I calculated distance to the site's neighbours and change in volume per atom for 8 point defects in crystals that contain sulfur with PET-OMat-S+D3(BJ), using UPET. The results are collected in the table below.

\begin{tabular}{lrrrr}
\hline
crystal & crystal structure & defect & mean distance to neighbours (Å) & change in volume (\%) \\
\hline
Zn4SeS3 & Pm & 12.5\% In & 2.591 & 5.7 \\
GaS & P6\_3/mmc & 25\% Hg & 2.585 & 2.2 \\
WMoTeS3 & P3m1 & Br-doped, cell of 24 atoms & 2.630 & 1.9 \\
In8Te2Se3S3 & P3m1 & 12.5\% Pb & 2.900 & 1.8 \\
Cd2HgS3 & I-4m2 & P-doped, cell of 30 atoms & 2.477 & 0.2 \\
Zn2SeS & R3m & Li-doped, cell of 28 atoms & 2.419 & 0.2 \\
Hf4SeS7 & P3m1 & P-doped, cell of 36 atoms & 2.524 & 0.0 \\
AlGaS3 & R-3 & 25\% Si & 2.371 & -1.2 \\
\hline
\end{tabular}

The largest change in volume per atom in the table belongs to Zn4SeS3 with 12.5% In (5.7 %), the smallest to AlGaS3 with 25% Si (−1.2 %). Crystals with a larger change in volume per atom mostly have a larger distance to the site's neighbours as well. Zn4SeS3 with 12.5% In and In8Te2Se3S3 with 12.5% Pb are an exception. Zn4SeS3 with 12.5% In has the larger change in volume per atom (5.7 % against 1.8 %). Yet its distance to the site's neighbours is smaller, at 2.591 Å against 2.900 Å.